Calculations with WC, run in GPAW, supplied the lattice parameter a and density of states near the Fermi level of the 8 crystals of the Cu3Au type collected in the table below.

```
crystal,a (Å),DOS within 0.2 eV of the Fermi level (states/eV per atom)
ZnAu3,4.05,0.3
Cu3Pd,3.67,0.4
MnAu3,4.07,0.6
NbRh3,3.86,0.6
MnAg3,4.04,0.6
TiIr3,3.84,0.7
MnCu3,3.65,0.7
Ta3Sn,4.19,1.0
```

At one end of the range stands Ta3Sn, whose lattice parameter a of 4.19 Å is the largest here. At the other end is MnCu3, with 3.65 Å. Knowing the density of states near the Fermi level of a crystal here says little about its lattice parameter a, as the two do not follow each other in any clear way. Going down the group for one element while the rest stays fixed pushes the lattice parameter a upwards without interruption: MnCu3 3.65 Å, MnAg3 4.04 Å, MnAu3 4.07 Å.